### Table of films that contain germanium with their ionisation energy and minimum direct gap

This covers 9 films that contain germanium. The ionisation energy and minimum direct gap in the table were all obtained from PBE calculations in SIESTA 5.4.2. The crystal structures were relaxed beforehand with a different method, PBEsol.

| crystal | crystal structure | film | ionisation energy (eV) | minimum direct gap (eV) |
|---|---|---|---|---|
| ZrGeO4(010) | Cmmm | 6.7 Å | 7.38 | 1.808 |
| GeSnO4(010) | P2_1/c | 7.4 Å | 7.30 | 1.075 |
| Si2Ge3Sn(010) | Imm2 | 6.1 Å, H-capped | 4.23 | 1.220 |
| TiGeO4(001) | P-42_1m | 5.9 Å | 7.72 | 2.798 |
| GeO2(110) | C222_1 | 13.2 Å | 6.85 | 0.687 |
| CdCu2GeSe4(100) | I-42m | 8.6 Å | 5.29 | 0.729 |
| GeSn(110) | zinc blende | 6.5 Å, H-capped | 4.53 | 1.317 |
| SiGeO4(100) | P-42_1m | 4.3 Å | 8.57 | 3.179 |
| Mg6SiGe2(001) | Immm | 20.2 Å | 3.65 | 0.454 |

Of all the crystals listed, SiGeO4(100) has the largest minimum direct gap and Mg6SiGe2(001) the smallest minimum direct gap: 3.179 eV and 0.454 eV, respectively. There is a general tendency for the ionisation energy to be higher where the minimum direct gap is larger, with some exceptions. Si2Ge3Sn(010) and GeO2(110) go against it. The minimum direct gap of Si2Ge3Sn(010) is larger than that of GeO2(110) (1.220 eV and 0.687 eV), but the ionisation energy of Si2Ge3Sn(010) is lower: 4.23 eV compared with 6.85 eV. The same thing happens with GeSn(110) and GeSnO4(010). The minimum direct gap of GeSn(110) is larger than that of GeSnO4(010) (1.317 eV vs. 1.075 eV), yet its ionisation energy is lower (4.53 eV vs. 7.30 eV). For the 5 crystals that contain oxygen, the mean minimum direct gap is 1.909 eV. For all the others it is 0.930 eV.